The calculations covered 10 crystals that contain tungsten. They were done in the unnamed plane-wave code with r2SCAN. The table records the volume per atom and density of states near the Fermi level for each.

<table>
<tr><th>crystal</th><th>volume per atom (Å³)</th><th>DOS within 0.2 eV of the Fermi level (states/eV per atom)</th></tr>
<tr><td>TiW2CN2 (Amm2)</td><td>10.1</td><td>0.1</td></tr>
<tr><td>TaWMo2N2 (P4mm)</td><td>12.1</td><td>0.3</td></tr>
<tr><td>TiVWSi6 (P2)</td><td>13.3</td><td>0.4</td></tr>
<tr><td>VW2MoC4 (Pmm2)</td><td>10.1</td><td>0.4</td></tr>
<tr><td>Ta2WMoC4 (Amm2)</td><td>10.9</td><td>0.6</td></tr>
<tr><td>W3Mo4 (R-3m)</td><td>16.2</td><td>0.7</td></tr>
<tr><td>TiAlCuW (F-43m)</td><td>14.6</td><td>0.8</td></tr>
<tr><td>ReW (CsCl type)</td><td>15.3</td><td>0.8</td></tr>
<tr><td>Nb2W (P-3m1)</td><td>17.1</td><td>0.9</td></tr>
<tr><td>Ta3W (Fm-3m)</td><td>17.4</td><td>1.0</td></tr>
</table>

Among the crystals that contain carbon, 3 in all, the volume per atom averaged 10.4 Å³. The remaining crystals averaged 15.1 Å³. Volume per atom and density of states near the Fermi level tended to rise together. A larger volume per atom usually came with a higher density of states near the Fermi level. Compare TaWMo2N2 with VW2MoC4. The volume per atom of TaWMo2N2 was 12.1 Å³, that of VW2MoC4 was 10.1 Å³. The density of states near the Fermi level came to 0.3 states/eV per atom and 0.4 states/eV per atom. So the density of states near the Fermi level of TaWMo2N2 was lower, against the tendency.